## Calculated band gap and surface energy for films that contain zinc

In this experiment 14 films that contain zinc were calculated with LDA in Quantum ESPRESSO 7.5, and their band gap and surface energy are set out below.

```
crystal          crystal structure    film  band gap (eV)  surface energy (J/m²)
Mg2ZnO3(100)                P2_1/m  15.3 Å            0.0                  2.973
ZnPt3(111)              Cu3Au type   4.5 Å            0.0                  1.997
ZnCu3(11-20)                  R-3m   3.8 Å            0.0                  1.887
CaZnBeGe2(100)              P4/nmm   6.1 Å            0.0                  1.107
ZnSiAsP(11-20)                 R3m   5.7 Å            0.0                  0.881
ZnO(100)                  P4_2/mnm  11.1 Å            1.0                  0.829
NaZn2Ga2(100)               I4/mmm   4.0 Å            0.0                  0.748
MgZn2S3(010)                    Cc   5.7 Å            2.5                  0.717
MgZnF4(100)                   Cmmm   6.5 Å            4.6                  0.672
Zn5TeS4(100)                 I-4m2   3.9 Å            1.7                  0.476
ZnHgF4(100)                   Cmmm  14.0 Å            1.3                  0.445
ZnTe(110)              zinc blende   8.5 Å            1.9                  0.424
Zn2CdSe3(11-20)               P3m1   4.0 Å            2.1                  0.392
ZnCd2Te2S(010)                Imm2   4.3 Å            1.2                  0.360
```

For the 3 crystals that contain magnesium, the mean band gap comes to 2.4 eV. The remaining crystals average 0.8 eV. On the whole, the surface energy is lower where the band gap is larger. MgZn2S3(010) and ZnCd2Te2S(010) do not fit the pattern. With 2.5 eV, MgZn2S3(010) has a larger band gap than ZnCd2Te2S(010) with 1.2 eV, yet the surface energy of MgZn2S3(010) (0.717 J/m²) is higher than that of ZnCd2Te2S(010) (0.360 J/m²).